**Results for films with (11-20) faces: surface energy, band gap and ionisation energy**

This table contains calculated values of surface energy, band gap and ionisation energy for 10 films with (11-20) faces. The calculations used PBEsol and were carried out in VASP.

\begin{tabular}{lrrrrr}
\hline
crystal & crystal structure & film & surface energy (J/m²) & band gap (eV) & ionisation energy (eV) \\
\hline
ScAlO3(11-20) & R3m & 6.4 Å & 1.4 & 3.70 & 5.7 \\
AlInAs2(11-20) & P3m1 & 6.2 Å & 0.6 & 0.84 & 5.3 \\
In5As3N2(11-20) & R3m & 4.0 Å & 0.3 & 1.39 & 5.3 \\
ZnSiP2(11-20) & R3m & 7.6 Å & 0.7 & 0.51 & 5.3 \\
AlAgTe2(11-20) & P3m1 & 8.8 Å & 0.1 & 1.19 & 5.3 \\
MnHgTeSe(11-20) & P3m1 & 6.6 Å & 0.3 & 0.19 & 4.8 \\
AlInSbP(11-20) & R3m & 4.2 Å & 0.4 & 1.64 & 5.4 \\
AlGaIn2O6(11-20) & R-3 & 10.5 Å & 1.0 & 1.44 & 6.6 \\
InBP2(11-20) & P3m1 & 7.2 Å & 0.2 & 0.53 & 4.8 \\
In2TeC(11-20) & R3m & 3.9 Å & 0.5 & 1.11 & 5.0 \\
\hline
\end{tabular}

On the whole, ionisation energy follows band gap. Entries with a larger band gap mostly show a higher ionisation energy. In2TeC(11-20) and ZnSiP2(11-20) deviate from this tendency. In2TeC(11-20) has the larger band gap of the two (1.11 eV against 0.51 eV), yet its ionisation energy is lower than that of ZnSiP2(11-20) (5.0 eV against 5.3 eV). Splitting the table into the 5 crystals that contain aluminium and the remainder gives mean ionisation energies of 5.7 eV and 5.0 eV, respectively.